# Calculated gap between filled and empty levels and maximum atomic spin moment across point defects in crystals that contain sulfur

Covered here: 9 point defects in crystals that contain sulfur, each with its gap between filled and empty levels and maximum atomic spin moment as calculated by PBEsol+D3(BJ) in SIESTA 5.4.2. Relaxation of the structures had been done with r2SCAN ahead of these runs.

| crystal | crystal structure | defect | gap between filled and empty levels (eV) | max. spin moment of an atom (μB) |
|---|---|---|---|---|
| Mg2Cd3Se4S | Imm2 | As-doped, cell of 30 atoms | 0.04 | 0.55 |
| Mg2SeS | R3m | Sb-doped, cell of 28 atoms | 0.36 | 0.52 |
| Hg6Te3Se2S | P3m1 | Se vacancy (site 2 of 2), cell of 35 atoms | 0.00 | 0.00 |
| Na2H6SeSO10 | P1 | Hg-doped, cell of 40 atoms | 0.13 | 0.52 |
| Lu4S5O | C2 | 20% As | 0.00 | 0.52 |
| Cd5Se2S3 | R3m | Cd-on-Se antisite (site 1 of 2), cell of 30 atoms | 0.00 | 0.00 |
| GeS2 | Fdd2 | Br-doped, cell of 36 atoms | 0.42 | 0.34 |
| Na6AsPS8 | P-4 | As-on-S antisite (next to 1 P), cell of 32 atoms | 0.04 | 0.59 |
| CuCSN | R3m | 6.25% Cd | 0.29 | 0.44 |

Sorted by maximum atomic spin moment, the crystals fall in no recognizable order of gap between filled and empty levels.